### Crystals of space group Pmmm: calculated mean nearest-neighbour distance, density and degree of spin polarisation near the Fermi level

The table below lists the mean nearest-neighbour distance, density and degree of spin polarisation near the Fermi level of 9 crystals of space group Pmmm, calculated with PBEsol in GPAW. Note on the mean atomic mass: it follows from the composition and is not an output of the calculations.

| crystal | mean nearest-neighbour distance (Å) | density (g/cm³) | degree of spin polarisation (%) | mean atomic mass (u) |
|---|---|---|---|---|
| MnCu3 | 2.5386 | 8.543 | 48 | 61 |
| MnFeCoNi | 2.4497 | 9.060 | 38 | 57 |
| CoCu3 | 2.4613 | 9.267 | 63 | 62 |
| AlCo2Pt | 2.5115 | 11.452 | 63 | 85 |
| MnFeNi2 | 2.4656 | 8.685 | 39 | 57 |
| TiCoCu2 | 2.3698 | 8.118 | 19 | 58 |
| Co2NiPt | 2.4366 | 13.071 | 70 | 93 |
| TiAlCoRh | 2.5571 | 7.512 | 26 | 59 |
| Mn2CoNi | 2.4402 | 8.879 | 36 | 57 |

Sorting the table by density shows the degree of spin polarisation near the Fermi level generally increasing as well, with some exceptions. Compare MnFeCoNi with MnCu3: the former has the higher density, at 9.060 g/cm³ against 8.543 g/cm³, but its degree of spin polarisation near the Fermi level of 38 % is lower than the 48 % of MnCu3. The degree of spin polarisation near the Fermi level ranges from 19 % for TiCoCu2 to 70 % for Co2NiPt.